### Maximum gap near the Fermi level and outward shift of the neighbours of point defects in crystals that contain aluminium: calculated values

The table below lists the maximum gap near the Fermi level and outward shift of the neighbours of 8 point defects in crystals that contain aluminium. All values were calculated with r2SCAN in VASP 6.6.1.

| crystal | crystal structure | defect | max. gap near the Fermi level (eV) | mean outward shift of neighbours (Å) |
|---|---|---|---|---|
| LuAl3O6 | R3 | Al vacancy (site 2 of 3), cell of 39 atoms | 5.4 | 0.201 |
| NbAlO4 | P2_12_12 | O vacancy (next to 1 Al and 2 Nb), cell of 23 atoms | 2.2 | -0.001 |
| Al2InN3 | Cmc2_1 | In-on-Al antisite (site 1 of 2), cell of 24 atoms | 1.9 | 0.184 |
| AlGaIn2P4 | R3m | Ga-on-Al antisite, cell of 32 atoms | 1.2 | 0.005 |
| AlIn4As4P | Cm | As vacancy (site 4 of 4), cell of 29 atoms | 0.6 | -0.203 |
| Al2InSb3 | I-4m2 | Sb-on-Al antisite, cell of 30 atoms | 0.5 | 0.268 |
| AlGa2InSb4 | R3m | Al-on-Ga antisite (site 1 of 2), cell of 32 atoms | 0.3 | 0.008 |
| YSc3Al2N6 | P3m1 | N vacancy (site 5 of 6), cell of 47 atoms | 0.3 | 0.063 |

A comparison of averages gives a mean maximum gap near the Fermi level of 0.9 eV for the 5 crystals that contain indium, against 2.6 eV for all other entries. In the present set, the outward shift of the neighbours offers no clear indication of the maximum gap near the Fermi level.